### Crystals that contain germanium: volumes per atom

Listed here are volumes per atom for 11 crystals that contain germanium. They were obtained from calculations with UPET at the PET-MAD-S 1.6+D3(BJ) level. The mean atomic mass requires no calculation beyond the formula of each crystal.

```
crystal,volume per atom (Å³),mean atomic mass (u)
ZrPtGe (half-Heusler),19.3,119.64
Zn4Ge2SnPbAs8 (C2),23.8,83.25
Ru2SiGe (P2_1),13.5,75.71
GeSn5N8 (Pm),15.7,55.59
Ge3N4 (P6_3/m),12.2,39.13
SiGe3C4 (Cm),11.4,36.75
SiGe3O8 (P2/m),8.9,31.16
ZrSi4GeN8 (F-43m),9.3,27.73
SiGeO4 (Cmmm),8.5,27.45
Si2GeN4 (Cc),10.0,26.40
Si4GeC5 (R3m),10.6,24.50
```

At the upper end of the volume per atom range is Zn4Ge2SnPbAs8 with 23.8 Å³. At the lower end is SiGeO4 with 8.5 Å³. There is a tendency for the mean atomic mass to be higher in crystals whose volume per atom is larger, with some exceptions. Si4GeC5 and SiGe3O8 do not follow this tendency. Si4GeC5 has the larger volume per atom (10.6 Å³ against 8.9 Å³), but its mean atomic mass (24.50 u) is lower than that of SiGe3O8 (31.16 u).